Change in volume per atom, substitution energy and distance to the site's neighbours of aluminium-doped crystals

This table covers 8 aluminium-doped crystals. Its columns give the change in volume per atom, substitution energy and distance to the site's neighbours, computed with MACE-MPA-0+D3(BJ) using MACE.

| crystal | crystal structure | defect | change in volume (%) | substitution energy (eV) | mean distance to neighbours (Å) |
|---|---|---|---|---|---|
| HfGeO4 | I4_1/a | Al-doped, cell of 24 atoms | 0.13 | −1.6 | 1.811 |
| CdHgBr4 | P-4m2 | Al-doped, +2% biaxial strain in the (001) plane, cell of 24 atoms | −3.75 | −0.5 | 2.347 |
| ZnO | zinc blende | Al-doped, cell of 32 atoms | −0.82 | −3.2 | 1.798 |
| ZnCdTe2 | P3m1 | Al-doped, cell of 32 atoms | −1.40 | 0.2 | 2.651 |
| GeSnS4 | I4_1/a | Al-doped, cell of 60 atoms | −0.63 | −1.4 | 2.255 |
| ZrSnSe3S | P3m1 | Al-doped, cell of 24 atoms | −1.23 | −0.6 | 2.582 |
| Si3Ge3N8 | R3 | Al-doped, cell of 28 atoms | −0.67 | −1.9 | 1.849 |
| Si3N4 | Fd-3m | Al-doped, cell of 28 atoms | −0.12 | −0.3 | 1.950 |

Now compare the distance to the site's neighbours with the substitution energy. Crystals whose distance to the site's neighbours is larger mostly have a higher substitution energy too. This is a tendency, not a strict rule. Al-doped ZrSnSe3S and Al-doped Si3N4 break the pattern. The distance to the site's neighbours of Al-doped ZrSnSe3S is larger: 2.582 Å against 1.950 Å. But its substitution energy is lower: −0.6 eV against −0.3 eV. In the table, Al-doped ZnCdTe2 has the largest distance to the site's neighbours. That value is 2.651 Å. At the other end sits Al-doped ZnO, with 1.798 Å. The defects carry no charge. Their energies are given for exchange of atoms with the pure elements.